The table below gives the density, mean nearest-neighbour distance and effective hole mass of 10 crystals that contain gallium, calculated with PBE+D4 in VASP.

| crystal | structure | density (g/cm³) | mean nearest-neighbour distance (Å) | hole mass (mₑ) |
|---|---|---|---|---|
| Ga3InTe2Se2 | P3m1 | 5.4 | 2.58 | 0.14 |
| Ga3InSe4 | P3m1 | 5.2 | 2.51 | 0.18 |
| Al2Ga2AsP3 | Fmm2 | 3.6 | 2.37 | 0.25 |
| GaP | wurtzite | 4.2 | 2.35 | 0.27 |
| Ga3InSe2S2 | P3m1 | 4.7 | 2.45 | 0.27 |
| GaInS2 | R3m | 4.4 | 2.44 | 0.29 |
| Ga2SeS | P-6m2 | 4.6 | 2.40 | 0.29 |
| Ga3InS4 | P3m1 | 4.2 | 2.39 | 0.36 |
| GaInSe3 | R3m | 5.5 | 2.51 | 0.69 |
| AlGaIn2S6 | P-6m2 | 4.2 | 2.43 | 0.91 |

As a rule, the crystals with a larger mean nearest-neighbour distance also have a higher density, though the rule is not strict. A counterexample is Ga3InTe2Se2, which has a larger mean nearest-neighbour distance than GaInSe3 (2.58 Å against 2.51 Å) and still a density that is lower (5.4 g/cm³ against 5.5 g/cm³).

Averaged over the 5 crystals that contain selenium, the density is 5.1 g/cm³, compared with 4.1 g/cm³ for the remaining ones. If we sort the table by density, GaInSe3 comes out on top with 5.5 g/cm³ and Al2Ga2AsP3 at the bottom with 3.6 g/cm³.